## Computed formation energy, maximum zone-centre phonon frequency without LO shift and mean nearest-neighbour distance of crystals that contain arsenic

Recorded below are the formation energy, maximum zone-centre phonon frequency without LO shift and mean nearest-neighbour distance of 10 crystals that contain arsenic. Every value was calculated with PET-MAD-S 1.6 using UPET.

| crystal | structure | formation energy (eV/atom) | max. phonon at Γ, no LO shift (cm⁻¹) | mean nearest-neighbour distance (Å) |
|---|---|---|---|---|
| NaAsF4 | R-3m | -2.300 | 437.2 | 2.1583 |
| AlIn4BAs5P | Cm | -0.236 | 566.8 | 2.4086 |
| AlGaInAs3 | Imm2 | -0.465 | 364.2 | 2.4937 |
| AlIn4As3P2 | I-4m2 | -0.418 | 363.2 | 2.5438 |
| AlGaIn4As6 | Cm | -0.414 | 338.1 | 2.5570 |
| MgAl2As2 | R-3m | -0.459 | 421.0 | 2.5671 |
| AlIn4As5 | R3m | -0.411 | 363.6 | 2.5807 |
| Al4Sb3As | Amm2 | -0.323 | 345.8 | 2.5807 |
| Cd3SbAs | Cmme | 0.020 | 177.9 | 2.7689 |
| CdSn2As2 | R-3m | -0.076 | 179.2 | 2.7900 |

- The maximum zone-centre phonon frequency without LO shift ranges from 177.9 cm⁻¹ for Cd3SbAs to 566.8 cm⁻¹ for AlIn4BAs5P.
- Sorting the table by maximum zone-centre phonon frequency without LO shift shows the mean nearest-neighbour distance decreasing for the most part.
- A departure from this is found for AlIn4As5 and AlGaIn4As6. Although the maximum zone-centre phonon frequency without LO shift of AlIn4As5 is higher (363.6 cm⁻¹ versus 338.1 cm⁻¹), its mean nearest-neighbour distance is larger (2.5807 Å versus 2.5570 Å).
- Averaged over the 7 crystals that contain aluminium, the maximum zone-centre phonon frequency without LO shift is 394.7 cm⁻¹, against 264.8 cm⁻¹ for the others.